The following values of density, formation energy and mean nearest-neighbour distance were calculated for 9 crystals that contain nitrogen with PBEsol, using GPAW. The column of mean atomic mass follows from composition alone.

```
crystal,structure,density (g/cm³),formation energy (eV/atom),mean atomic mass (u),mean nearest-neighbour distance (Å)
ScAlN2,I4_1/amd,4.2,-1.59,25.0,2.04
Al3SbPN,P3m1,3.6,-0.27,41.3,2.18
HfSi2N4,I-42d,6.7,-1.23,41.5,1.79
Sc3In2N5,C2/m,6.2,-1.14,43.5,2.23
TiNb3N4,Pm-3m,7.8,-1.38,47.8,2.17
HfTiNbN3,I4mm,9.5,-1.66,60.2,2.13
Sr6TeCN2,P4/mmm,4.5,-0.38,69.3,2.70
Hf2NbC2N,P3m1,11.6,-1.16,81.3,2.24
Ta5WN6,Pmm2,15.4,-1.17,97.7,2.20
```

In most cases, a larger mean nearest-neighbour distance goes with a higher formation energy. Hf2NbC2N and Al3SbPN run against this tendency: Hf2NbC2N has the larger mean nearest-neighbour distance (2.24 Å against 2.18 Å), yet its formation energy is lower (-1.16 eV/atom against -0.27 eV/atom). Likewise, HfTiNbN3 has a larger mean nearest-neighbour distance than HfSi2N4 (2.13 Å and 1.79 Å, respectively), while the formation energy of HfTiNbN3 (-1.66 eV/atom) is lower than that of HfSi2N4 (-1.23 eV/atom).